# Calculated density and mean nearest-neighbour distance of crystals that contain tin

Calculated values of density and mean nearest-neighbour distance for 9 crystals that contain tin are collected in the table. The calculations used rigid-ion Morse in LAMMPS 22 Jul 2025. The column of mean atomic mass follows from the formula alone.

```
crystal         structure  density (g/cm³)  mean nearest-neighbour distance (Å)  mean atomic mass (u)
Ba3SrSn4O12         Im-3m              7.0                                 2.23                    58
Ba2TiSnO6           Fm-3m              6.7                                 2.17                    54
SnO2             P4_2/nmc              7.1                                 1.99                    50
TiSnO4            P-42_1m              5.7                                 1.98                    38
Li8SnO6               R-3              3.4                                 1.97                    18
SiSn3O8              C2/m              6.4                                 1.92                    43
Mg2Zn2Ge3SnO12         R3              5.8                                 1.91                    35
Si3GeSn4O16          Pmm2              5.9                                 1.86                    37
Si2GeSnO8              Pm              5.5                                 1.82                    31
```

As a rule, a larger mean nearest-neighbour distance goes with a higher mean atomic mass in this table. Against the trend, the mean atomic mass of Li8SnO6 (18 u) is lower than that of Si3GeSn4O16 (37 u), even though the mean nearest-neighbour distance of Li8SnO6 is larger, 1.97 Å against 1.86 Å. Of the crystals in the table, Ba3SrSn4O12 has the largest mean nearest-neighbour distance, 2.23 Å, and Si2GeSnO8 the smallest mean nearest-neighbour distance, 1.82 Å.